## Fermi velocity, density and formation energy, computed for crystals that contain aluminium

This table covers 11 crystals that contain aluminium. Their Fermi velocity, density and formation energy were calculated with PBEsol using GPAW.

| crystal | structure | mean Fermi velocity (×10⁵ m/s) | density (g/cm³) | formation energy (eV/atom) |
|---|---|---|---|---|
| CrAlCo2 | Heusler | 1.283 | 7.250 | −0.23 |
| AlAuO2 | P3m1 | 1.370 | 8.377 | −1.30 |
| ZrHfAlFe | F-43m | 1.939 | 8.921 | −0.02 |
| TiAl2Ru | Heusler | 2.539 | 5.871 | −0.44 |
| TiAlCoCu | P4mm | 3.016 | 6.452 | −0.37 |
| AlGaIr2 | P4/mmm | 3.499 | 14.648 | −0.65 |
| TiAl | P4/mmm | 3.736 | 3.935 | −0.41 |
| AlNi2W | Heusler | 3.906 | 10.868 | −0.16 |
| AlCuRh | P3m1 | 5.532 | 8.035 | −0.26 |
| AlCu | P4/nmm | 8.831 | 5.623 | −0.14 |
| AlHg3 | I4/mmm | 12.619 | 11.940 | 0.09 |

Of the crystals listed, AlGaIr2 has the highest density, 14.648 g/cm³, and TiAl the lowest, 3.935 g/cm³. In this set, the density does not follow the formation energy in any recognizable way. Split by whether they contain titanium, the crystals give mean densities of 5.419 g/cm³ for the 3 that do and 9.458 g/cm³ for the others.